The band gap and ionisation energy reported here for 14 films that contain magnesium are calculated values. They were obtained with GPAW 26.7.0, using PBE0@PBE. The geometries were not relaxed in these calculations but had been optimized earlier with PBEsol.

```
crystal,crystal structure,film,band gap (eV),ionisation energy (eV)
Mg2Zn2SeS3(11-20),P3m1,9.8 Å,4.301,7.036
MgO(110),rock salt,4.5 Å,3.602,6.131
MgZn4S5(100),I-4,17.1 Å,3.470,7.197
MgCdSe2(110),I-42d,12.7 Å,3.474,7.018
Mg2CdO3(110),I4/mmm,6.7 Å,3.563,6.113
MgS(10-10),P6_3mc,3.5 Å,5.282,7.280
MgZnSe2(11-20),R3m,8.2 Å,3.975,7.037
MgWO4(110),I4_1/amd,9.5 Å,6.357,8.836
MgGeO3(10-11),R-3,8.2 Å,4.779,7.628
MgGeN2(11-20),P3m1,12.8 Å,2.632,5.970
MgSiN2(010),Pna2_1,6.5 Å,4.678,6.713
MgZnO2(110),–,"8 Å, Zn at the surface",3.767,6.307
Mg2ZnCdO4(110),P4mm,11.0 Å,3.224,6.198
MgTa2O6(001),P4_2/mnm,13.8 Å,5.403,9.120
```

Where the ionisation energy is higher, the band gap is mostly larger too. One deviation from the trend is found when MgZn4S5(100) is compared with MgSiN2(010): with a higher ionisation energy (7.197 eV against 6.713 eV), MgZn4S5(100) nevertheless has a band gap that is smaller (3.470 eV against 4.678 eV). Of the crystals listed, MgTa2O6(001) has the highest ionisation energy (9.120 eV) and MgGeN2(11-20) the lowest ionisation energy (5.970 eV). MgZn4S5(100) and MgS(10-10) have nearly the same ionisation energy (7.197 eV and 7.280 eV), but their band gaps differ clearly (3.470 eV and 5.282 eV).